# Mean nearest-neighbour distance and density of crystals that contain hafnium

This table contains calculated values of the mean nearest-neighbour distance and density for 9 crystals that contain hafnium. The calculations were made with r2SCAN in the unnamed plane-wave code. Unlike the other values, the mean atomic mass is obtained from the formula alone.

```
crystal	structure	mean nearest-neighbour distance (Å)	mean atomic mass (u)	density (g/cm³)
MgSc2HfO6	P-3m1	2.0276	38.9	5.31
HfSiO4	I4_1md	1.8029	45.1	7.35
Zr2HfGeO8	Amm2	1.9545	46.8	7.06
Zr4HfS10	R-3m	2.5622	57.6	4.88
Hf2TiCrN4	P2/m	2.1642	64.1	10.19
HfNbC2	R-3m	2.2670	73.9	10.38
Lu2Hf2O7	Fd-3m	2.1106	74.4	9.77
Hf2Nb2CN3	P4mm	2.1840	74.6	10.88
HfWC	P3m1	2.1848	124.8	14.80
```

A density of 14.80 g/cm³ is calculated for HfWC, the highest value in the table. The lowest, 4.88 g/cm³, belongs to Zr4HfS10. A tendency is seen for the density to be higher in crystals whose mean atomic mass is higher. This does not hold for Zr4HfS10 and HfSiO4. The mean atomic mass of Zr4HfS10 is higher, 57.6 u against 45.1 u, while its density is lower, 4.88 g/cm³ against 7.35 g/cm³. Although the atoms of Zr4HfS10 are heavier on average than those of HfSiO4, its density is lower. The atoms of Zr4HfS10 take up more room: 19.6 Å³ per atom, against 10.2 Å³. The mean density is 12.02 g/cm³ for the 3 crystals that contain carbon and 7.43 g/cm³ for all others in the table.